**Crystals that contain silicon: volume per atom, density and formation energy**

This log entry collects the volume per atom, density and formation energy of 11 crystals that contain silicon, calculated at the PBEsol level in VASP.

| crystal | structure | volume per atom (Å³) | density (g/cm³) | formation energy (eV/atom) |
|---|---|---|---|---|
| PdIr5SiGe2 | Amm2 | 14.4 | 15.877 | −0.182 |
| ZrPt7Si5Ge3 | Pm | 15.7 | 11.962 | −0.625 |
| CoNi4Pt2RuSi8 | Cm | 12.8 | 8.161 | −0.633 |
| Mg2PtSi | P6_3/mmc | 16.7 | 6.741 | −0.645 |
| Ru2Si3Ge | Pn-3m | 15.4 | 6.469 | −0.207 |
| Ni3PtSi8 | Cmmm | 13.8 | 5.967 | −0.443 |
| Ba3SiO5 | I4/mcm | 16.2 | 5.907 | −2.954 |
| La2Sc2SiGe | I4mm | 24.6 | 5.279 | −0.688 |
| SiGeSn2 | Pm | 27.8 | 5.050 | 0.104 |
| Si2Ge3Sn3 | Fmm2 | 26.2 | 4.996 | 0.078 |
| Si4Ge7Sn5 | P3m1 | 25.4 | 4.955 | 0.109 |

Of all entries, SiGeSn2 comes out with the largest volume per atom (27.8 Å³) and CoNi4Pt2RuSi8 with the smallest volume per atom (12.8 Å³). On the whole, density and volume per atom move in opposite directions. Where the density is higher, the volume per atom is mostly smaller.

An exception is ZrPt7Si5Ge3 against Ni3PtSi8. Its density is higher (11.962 g/cm³ against 5.967 g/cm³), yet its volume per atom is larger (15.7 Å³ against 13.8 Å³). Density of ZrPt7Si5Ge3 exceeds that of Ni3PtSi8 even with a larger volume per atom, because its atoms weigh more on average, 113 u compared with 50 u. Also off the trend are PdIr5SiGe2 and CoNi4Pt2RuSi8. The density of PdIr5SiGe2 is higher (15.877 g/cm³ against 8.161 g/cm³), while its volume per atom is larger than that of CoNi4Pt2RuSi8 (14.4 Å³ against 12.8 Å³). For PdIr5SiGe2 the volume per atom is larger, yet the density is higher than for CoNi4Pt2RuSi8. Mean atomic mass settles it: 138 u for PdIr5SiGe2 against 63 u for CoNi4Pt2RuSi8, and density is mass over volume per atom. Averaged over the 3 crystals that contain tin, the volume per atom is 26.5 Å³. The remaining crystals average 16.2 Å³.